**Table of maximum gap near the Fermi level and maximum atomic spin moment for point defects in crystals that contain nitrogen**

The table lists the maximum gap near the Fermi level and maximum atomic spin moment of 7 point defects in crystals that contain nitrogen, calculated with HSEsol in VASP. Prior to these calculations, the crystal structures were relaxed with r2SCAN.

| crystal | crystal structure | defect | max. gap near the Fermi level (eV) | max. spin moment of an atom (μB) |
|---|---|---|---|---|
| ScAlN2 | R3m | Sc vacancy, cell of 27 atoms | 1.482 | 0.56 |
| BN | zinc blende | N interstitial, cell of 55 atoms | 1.544 | 0.52 |
| Si3Ge2SnN8 | C2 | In-doped, cell of 28 atoms | 1.958 | 0.42 |
| Si5SnN8 | Pm | 6.25% O | 2.001 | 0.29 |
| Zr3Ge3N8 | C2 | Al-doped, cell of 28 atoms | 2.207 | 0.20 |
| GaAl3N4 | Cm | Cd-doped, cell of 32 atoms | 3.027 | 0.25 |
| Si3N4 | Fd-3m | Al-doped, cell of 28 atoms | 3.773 | 0.16 |

For most pairs of crystals in the table, the one with the larger maximum gap near the Fermi level has the smaller maximum atomic spin moment. Compared with Al-doped Zr3Ge3N8, Cd-doped GaAl3N4 has a larger maximum gap near the Fermi level (3.027 eV against 2.207 eV) and nevertheless a larger maximum atomic spin moment (0.25 μB against 0.20 μB). The maximum gap near the Fermi level ranges from 1.482 eV for the Sc vacancy in ScAlN2 to 3.773 eV for Al-doped Si3N4.